The calculations used LDA in GPAW and cover 15 films that contain oxygen. For each, the table gives the band gap and mean nearest-neighbour distance.

```
crystal	crystal structure	film	band gap (eV)	mean nearest-neighbour distance (Å)
NaCNO(11-20)	R3m	6.9 Å	4.557	1.4665
SiGeN2O(010)	Cc	8.4 Å	2.338	1.6821
GeO2(0001)	P3_121	7.5 Å	2.789	1.7610
MgSiO3(001)	Pnma	4.8 Å	3.432	1.7639
VO2(100)	P4_2/mnm	11.3 Å	0.000	1.8168
HfGeO4(100)	Cmmm	6.5 Å	1.801	1.8741
ZrO2(110)	I4_1/amd	5.6 Å	3.960	1.9365
HfO2(100)	P4_2/nmc	7.1 Å	3.598	1.9931
HfSnO4(100)	Cmmm	10.1 Å	1.273	1.9990
MgO(001)	rock salt	10.4 Å	3.783	2.0754
KScO2(11-20)	R-3m	7.9 Å	2.671	2.1663
CuBiSeO(100)	P4/nmm	3.9 Å	0.358	2.1960
BaSnPbO4(001)	–	13 Å, Pb at the surface	2.397	2.2024
BaSrSnO4(001)	–	13 Å, Sr at the surface	2.858	2.2025
LuOF(0001)	R-3m	12.4 Å	4.567	2.2204
```

- Of all crystals listed, LuOF(0001) has the largest mean nearest-neighbour distance (2.2204 Å), while NaCNO(11-20) has the smallest mean nearest-neighbour distance (1.4665 Å).
- The data give no clear sign that the mean nearest-neighbour distance depends on the band gap.
- NaCNO(11-20) and LuOF(0001) have nearly the same band gap, 4.557 eV and 4.567 eV, but their mean nearest-neighbour distance differs clearly, 1.4665 Å against 2.2204 Å.